For 11 crystals that contain tungsten, the Fermi velocity and density of states near the Fermi level were calculated with r2SCAN+SOC using the unnamed code. The results are given in the table below. Before the properties were calculated, each structure had been relaxed at the r2SCAN level.

<table>
<tr><th>crystal</th><th>mean Fermi velocity (×10⁵ m/s)</th><th>DOS within 0.2 eV of the Fermi level (states/eV per atom)</th></tr>
<tr><td>VWN2 (Imm2)</td><td>3.9</td><td>0.50</td></tr>
<tr><td>WSiC2 (P3m1)</td><td>4.9</td><td>0.25</td></tr>
<tr><td>TaWAs2 (Pmm2)</td><td>4.1</td><td>0.40</td></tr>
<tr><td>WGeC2 (P3m1)</td><td>5.5</td><td>0.22</td></tr>
<tr><td>TaWC2 (P3m1)</td><td>3.7</td><td>0.58</td></tr>
<tr><td>VW3 (Cmmm)</td><td>5.7</td><td>0.45</td></tr>
<tr><td>Pt2WMo (Pmm2)</td><td>3.9</td><td>0.63</td></tr>
<tr><td>TiWCN (R3m)</td><td>6.3</td><td>0.32</td></tr>
<tr><td>VWC2 (P-6m2)</td><td>4.9</td><td>0.49</td></tr>
<tr><td>Ru2W (I4/mmm)</td><td>4.2</td><td>1.17</td></tr>
<tr><td>NbAlRhW (P4mm)</td><td>3.0</td><td>0.72</td></tr>
</table>

With 1.17 states/eV per atom, Ru2W showed the highest density of states near the Fermi level of all entries. At the other end, the density of states near the Fermi level of WGeC2 was 0.22 states/eV per atom. On the whole, the density of states near the Fermi level and the Fermi velocity moved in opposite directions: crystals whose density of states near the Fermi level was higher mostly had a lower Fermi velocity. An exception was Ru2W, whose density of states near the Fermi level of 1.17 states/eV per atom exceeded the 0.58 states/eV per atom of TaWC2, while its Fermi velocity of 4.2 ×10⁵ m/s was higher than the 3.7 ×10⁵ m/s of TaWC2. Averaged over the 5 crystals that contain carbon, the density of states near the Fermi level was 0.37 states/eV per atom, whereas the average over the rest was 0.65 states/eV per atom.